Effective hole mass, formation energy and mean nearest-neighbour distance of crystals that contain carbon from calculation

Here we gather the calculated effective hole mass, formation energy and mean nearest-neighbour distance of 7 crystals that contain carbon. Every value was obtained with r2SCAN using the unnamed code.

\begin{tabular}{lrrr}
\hline
crystal & hole mass (mₑ) & formation energy (eV/atom) & mean nearest-neighbour distance (Å) \\
\hline
InBiC3N6 (R3c) & 2.444 & 0.06 & 1.42 \\
LiCSN (R3m) & 1.399 & -0.45 & 1.48 \\
Cu4Se3C4SN4 (R3m) & 0.570 & 0.20 & 1.50 \\
SnH5CI3N2 (Amm2) & 0.131 & -0.43 & 1.70 \\
Be2C (antifluorite) & 0.298 & -0.33 & 1.87 \\
Si3Ge4SnC8 (Fmm2) & 0.422 & 0.15 & 1.94 \\
TiZnSeC (R3m) & 0.822 & -0.14 & 2.06 \\
\hline
\end{tabular}

Of all the crystals in the table, Cu4Se3C4SN4 has the highest formation energy, at 0.20 eV/atom, whereas LiCSN has the lowest formation energy, at -0.45 eV/atom. In this table, the effective hole mass and the formation energy show no clear relation to each other.

A calculation of this sort does not establish that a crystal can be made, and some of the crystals considered here exist only on paper.